### Young's modulus, volume per atom and bulk modulus across crystals that contain gallium

Below are Young's modulus, volume per atom and bulk modulus of 13 crystals that contain gallium. All values come from PET-OMat-S calculations in UPET.

| crystal | structure | Young's modulus (GPa) | volume per atom (Å³) | bulk modulus (GPa) |
|---|---|---|---|---|
| GaIn2N3 | I4/mmm | 242 | 12.11 | 167 |
| ScGaN2 | Pmn2_1 | 156 | 13.07 | 143 |
| Sc2AlGaN4 | Pm | 145 | 12.76 | 149 |
| Ga3Mo2 | P4/m | 134 | 15.54 | 150 |
| YGaIn2N4 | Cm | 129 | 15.53 | 119 |
| YScAlGaN4 | Pm | 121 | 13.55 | 140 |
| Mn2Al2GaPb | P4mm | 111 | 16.99 | 77 |
| Ga8As3P5 | Pm | 108 | 21.93 | 68 |
| Ga2SbP | P-4m2 | 89 | 25.24 | 56 |
| Al3GaIn2SbAs5 | Cm | 80 | 26.50 | 55 |
| Ga6InSb4As3 | R3m | 67 | 28.25 | 46 |
| Ga2Pt | antifluorite | 55 | 18.18 | 93 |
| SrLi2Ga | R-3m | 22 | 24.64 | 20 |

- Ga6InSb4As3 has the largest volume per atom in the table, 28.25 Å³. The smallest volume per atom, 12.11 Å³, belongs to GaIn2N3.
- In most cases, the bulk modulus decreases as the volume per atom increases.
- The trend does not hold for Ga3Mo2 and ScGaN2. With 15.54 Å³ against 13.07 Å³, the volume per atom of Ga3Mo2 is larger, while its bulk modulus, 150 GPa against 143 GPa, is higher.
- The tendency also fails for Al3GaIn2SbAs5 and SrLi2Ga. With volume per atom values of 26.50 Å³ and 24.64 Å³, Al3GaIn2SbAs5 has the larger volume per atom, yet its bulk modulus, 55 GPa, is higher than that of SrLi2Ga, 20 GPa.

Some of these crystals exist only on paper, and calculations of this kind cannot show which of them can be made.